### Crystals of four elements: minimum direct gap and effective hole mass

The table lists the minimum direct gap and effective hole mass of 15 crystals of four elements. All values were calculated with GLLB-SC in GPAW 26.7.0. Before these calculations, all structures had been relaxed with PBE.

```
crystal,minimum direct gap (eV),hole mass (mₑ)
CaZnCdTe3 (P3m1),1.5,0.482
CaBe2CS (P3m1),3.5,0.546
CsGeI2Br (Pmmm),2.9,0.412
Li2MgSi2O6 (R-3),7.1,3.616
ZnPbSeS (P3m1),2.2,0.839
AlInAsP (R3m),1.5,0.233
Mg3Zn2Be3S8 (C2/m),3.2,0.842
NbTl6AsSe8 (P-43m),2.0,1.198
ZnCd4HgS6 (Cm),1.8,0.356
MgZn3SeS3 (Pm),3.3,0.468
Na5AuSO2 (P4/mmm),4.8,1.637
Ca2Mg4Bi3Sb (Cm),1.7,0.183
BaTiTe2H2 (Pmm2),0.6,0.359
MgHg3SeS3 (Pm),0.7,0.219
ScAl4BN6 (P3m1),5.0,0.969
```

- Of all crystals listed, Li2MgSi2O6 has the largest minimum direct gap (7.1 eV). BaTiTe2H2 has the smallest minimum direct gap (0.6 eV).
- The minimum direct gap generally increases with the effective hole mass. This holds for most, though not necessarily all, of the crystals.
- Compare NbTl6AsSe8 with CaBe2CS. The effective hole mass is 1.198 mₑ for NbTl6AsSe8 and 0.546 mₑ for CaBe2CS. The minimum direct gap, however, is 2.0 eV for NbTl6AsSe8 and 3.5 eV for CaBe2CS, so that of NbTl6AsSe8 is smaller.